Using PBE+D3(BJ) in Quantum ESPRESSO, we calculated the formation energy, minimum direct gap, density and volume per atom of 13 crystals that contain oxygen, and the results are listed below.

```
crystal	formation energy (eV/atom)	minimum direct gap (eV)	density (g/cm³)	volume per atom (Å³)
SiO2 (I-4m2)	-2.7274	5.71	1.57	21.14
LiGaH4O4 (P2/m)	-1.3921	3.45	3.15	7.62
AlHO2 (Pnnm)	-2.3244	6.08	3.56	7.00
Al2O3 (R-3)	-2.9865	5.86	3.74	9.05
CdH2O2 (P3m1)	-0.8824	1.87	4.58	10.62
Si3GeO8 (Cmmm)	-2.4518	3.80	4.74	8.31
CdSi2SnO7 (C2)	-2.2180	3.00	4.97	12.12
AlInO3 (R3m)	-1.9250	0.74	5.27	11.96
GeO2 (rutile)	-1.6957	1.42	6.04	9.59
ZnO (rock salt)	-1.3236	2.22	6.83	9.89
CdSnO2 (P4/nmm)	-1.0327	1.33	6.84	15.97
In2Cd2O5 (P-3m1)	-1.2841	0.60	7.36	13.41
PbO (Pbcm)	-1.1327	2.20	9.53	19.44
```

Of all entries, PbO has the highest density at 9.53 g/cm³, and SiO2 has the lowest density at 1.57 g/cm³. On the whole, minimum direct gap and density pull in opposite directions here: where the minimum direct gap is larger, the density is usually lower. Exceptions exist. For PbO, the minimum direct gap is 2.20 eV and the density 9.53 g/cm³, for AlInO3 they are 0.74 eV and 5.27 g/cm³, so the minimum direct gap of PbO is larger while its density is higher. Of the crystals listed, 3 contain silicon. Their mean density is 3.76 g/cm³, while the others have a mean of 5.69 g/cm³.